Calculated band gap, ionisation energy and electron affinity for films that contain copper

The table below lists the band gap, ionisation energy and electron affinity of 7 films that contain copper, all calculated with PBE in SIESTA 5.4.2. We did not relax the structures in this step. They had already been relaxed with PBEsol.

| crystal | crystal structure | film | band gap (eV) | ionisation energy (eV) | electron affinity (eV) |
|---|---|---|---|---|---|
| CuScO2(11-20) | P6_3/mmc | 8.0 Å | 2.2 | 4.015 | 1.8 |
| InCu3O2(0001) | R-3m | 13.1 Å | 0.3 | 4.237 | 3.9 |
| CuH(10-10) | wurtzite | 9.8 Å | 0.6 | 4.382 | 3.8 |
| Li3Cu2Br5(001) | – | 14 Å, Cu at the surface | 1.2 | 4.793 | 3.6 |
| CuAgI2(11-20) | P3m1 | 8.6 Å | 2.0 | 5.011 | 3.0 |
| CdCu2GeSe4(100) | I-42m | 8.6 Å | 0.7 | 5.291 | 4.6 |
| TiCdCu2S4(100) | I-42m | 10.9 Å | 0.8 | 6.277 | 5.5 |

Crystals with a larger band gap mostly have a smaller electron affinity. This does not hold for TiCdCu2S4(100) and InCu3O2(0001), though: the band gap of TiCdCu2S4(100) is larger (0.8 eV compared with 0.3 eV), yet its electron affinity is larger than that of InCu3O2(0001) (5.5 eV compared with 3.9 eV). Looking at the band gap, the two ends are CuScO2(11-20) (2.2 eV) and InCu3O2(0001) (0.3 eV).